The table lists the band gap, density, formation energy and mean nearest-neighbour distance of 18 crystals of space group I-42m, calculated with PBEsol in GPAW 26.7.0.

\begin{tabular}{lrrrr}
\hline
crystal & band gap (eV) & density (g/cm³) & formation energy (eV/atom) & mean nearest-neighbour distance (Å) \\
\hline
ZrHf2TiSe8 & 0.23 & 6.8 & -1.0101 & 2.555 \\
Hf3NbS8 & 0.00 & 6.2 & -1.1969 & 2.454 \\
KScTi2O6 & 2.06 & 4.2 & -2.9483 & 2.040 \\
MnIn2AgSe4 & 0.00 & 5.4 & -0.3075 & 2.532 \\
K2HgSnTe4 & 0.36 & 5.7 & -0.5545 & 2.993 \\
HfTi3O8 & 2.49 & 6.2 & -3.1354 & 1.900 \\
CoAg2SnS4 & 0.00 & 5.0 & -0.2185 & 2.315 \\
ZrHf2SnSe8 & 0.41 & 7.1 & -0.9151 & 2.620 \\
KLaZr2O6 & 3.71 & 5.6 & -3.2677 & 2.188 \\
SrLi2GeS4 & 1.96 & 3.1 & -1.2884 & 2.389 \\
Rb2HgSnTe4 & 0.50 & 5.9 & -0.5578 & 3.017 \\
Cu2HgSiS4 & 0.51 & 5.3 & -0.4507 & 2.239 \\
KLaTi2O6 & 1.98 & 5.2 & -3.0945 & 2.081 \\
TiAu4S4 & 0.00 & 8.5 & -0.2680 & 2.419 \\
Li2CoSnS4 & 0.25 & 3.3 & -0.7030 & 2.306 \\
In4BiP3 & 0.00 & 5.7 & -0.1127 & 2.588 \\
In2Ag7Au5Sn2 & 0.00 & 12.7 & -0.0968 & 2.923 \\
Cu2HgPbS4 & 0.00 & 6.3 & -0.2484 & 2.354 \\
\hline
\end{tabular}

In most cases, a crystal with a larger band gap has a lower formation energy. Cu2HgSiS4 has a larger band gap than Hf3NbS8 (0.51 eV against 0.00 eV). Its formation energy, at -0.4507 eV/atom, is nevertheless higher than the -1.1969 eV/atom of Hf3NbS8. A mean band gap of 2.56 eV holds for the 4 crystals that contain oxygen, and one of 0.30 eV for the others.